# Calculated outward shift of the neighbours, defect formation energy and maximum shift of a host atom: point defects in crystals that contain tin

Let me start with what is in the table: 13 point defects in crystals that contain tin and their outward shift of the neighbours, defect formation energy and maximum shift of a host atom, each value from a UPET 0.3.1 calculation with PET-MAD-S 1.6.

| crystal | crystal structure | defect | mean outward shift of neighbours (Å) | defect formation energy (eV) | max. shift of a host atom (Å) |
|---|---|---|---|---|---|
| Si14GeSn | P-42m | Ge-on-Si antisite (site 3 of 5), cell of 32 atoms | 0.038 | -0.02 | 0.038 |
| GeSnSeS | R3m | Se-on-S antisite, cell of 28 atoms | 0.038 | 0.09 | 0.069 |
| Ti3Sn | P6_3/mmc | Sn-on-Ti antisite, cell of 24 atoms | 0.022 | 0.08 | 0.134 |
| SnGeSiC | R3m | Sn-on-Ge antisite, −2% biaxial strain in the (0001) plane, cell of 28 atoms | 0.116 | 1.14 | 0.136 |
| Al3Sn | I4/mmm | Al vacancy (site 2 of 2), cell of 31 atoms | -0.033 | -0.05 | 0.146 |
| WSn3S8 | R-3m | S vacancy (next to 3 Sn), cell of 23 atoms | -0.016 | 0.47 | 0.158 |
| Ag3Au3Sn2 | P-6m2 | Au vacancy, cell of 23 atoms | -0.063 | 0.10 | 0.190 |
| Pt2SnTe6 | P-3m1 | Sn-on-Pt antisite, cell of 36 atoms | 0.223 | 1.09 | 0.236 |
| CdSn3Se4 | R-3m | Se-on-Sn antisite (site 2 of 2), cell of 32 atoms | 0.031 | 1.64 | 0.343 |
| Si8GeSn | R3m | Si vacancy (site 8 of 8), cell of 29 atoms | -0.245 | 3.28 | 0.369 |
| Si5Ge6Sn | Pm | Si vacancy (site 2 of 5), cell of 23 atoms | -0.219 | 2.71 | 0.414 |
| Si5Sn | P-3m1 | Si vacancy (site 1 of 5), cell of 35 atoms | -0.180 | 3.87 | 0.567 |
| SiSn | Imm2 | Si vacancy (site 3 of 3), cell of 29 atoms | -0.459 | 1.15 | 1.895 |

- If we look down the maximum shift of a host atom column, the Si vacancy in SiSn has the largest maximum shift of a host atom, 1.895 Å, while the Ge-on-Si antisite in Si14GeSn has the smallest maximum shift of a host atom, 0.038 Å.
- Most of the time, the crystal with the larger maximum shift of a host atom is also the one with the higher defect formation energy.
- Not every pair fits. With 0.146 Å, the Al vacancy in Al3Sn has a larger maximum shift of a host atom than the Se-on-S antisite in GeSnSeS (0.069 Å), and still its defect formation energy of -0.05 eV is lower than that of the Se-on-S antisite in GeSnSeS, 0.09 eV.

We take neutral defects, and the energies refer to atoms exchanged with the pure elements.